For 15 crystals of space group C2/m, we calculated the Young's modulus, Poisson's ratio and volume per atom with PBEsol, using VASP 6.6.1. The results are collected in the table that follows.

| crystal | Young's modulus (GPa) | Poisson's ratio | volume per atom (Å³) |
|---|---|---|---|
| Mg2CdC3N6 | 76.5 | 0.374 | 11.550 |
| VInCd2O6 | 172.8 | 0.339 | 11.633 |
| Al2Cu3RhO6 | 184.9 | 0.331 | 10.397 |
| Mg3As2 | 67.2 | 0.302 | 21.018 |
| ScGa2In3N6 | 265.4 | 0.274 | 11.328 |
| Tl2BiSbSe4 | 59.7 | 0.272 | 28.125 |
| Sc2Ga2InN5 | 287.1 | 0.262 | 10.820 |
| Pb4Te2SeS | 72.1 | 0.261 | 30.055 |
| Ba4Sr2H3N3 | 55.3 | 0.249 | 20.834 |
| Sb4Te3Se3 | 52.1 | 0.244 | 28.915 |
| Sc2AlInN4 | 320.8 | 0.244 | 10.850 |
| Rb2LuYMg8Sb8 | 63.8 | 0.243 | 28.974 |
| NaLi5Br2Cl4 | 47.6 | 0.240 | 18.510 |
| YSc2InN4 | 302.3 | 0.235 | 12.321 |
| Sc5InN6 | 351.8 | 0.214 | 11.429 |

Of all the crystals in the table, Sc5InN6 has the highest Young's modulus, at 351.8 GPa, and NaLi5Br2Cl4 has the lowest, at 47.6 GPa. Crystals with a larger volume per atom tend to have a lower Young's modulus. The tendency does not hold everywhere. Compared with NaLi5Br2Cl4, Pb4Te2SeS has a larger volume per atom (30.055 Å³ against 18.510 Å³) but a higher Young's modulus (72.1 GPa against 47.6 GPa). Of the crystals in the table, 5 contain scandium. Their mean Young's modulus is 305.5 GPa, against 85.2 GPa for the others. Although VInCd2O6 and Sc5InN6 share almost the same volume per atom, 11.633 Å³ and 11.429 Å³, the Young's modulus of VInCd2O6 is 172.8 GPa and that of Sc5InN6 is 351.8 GPa.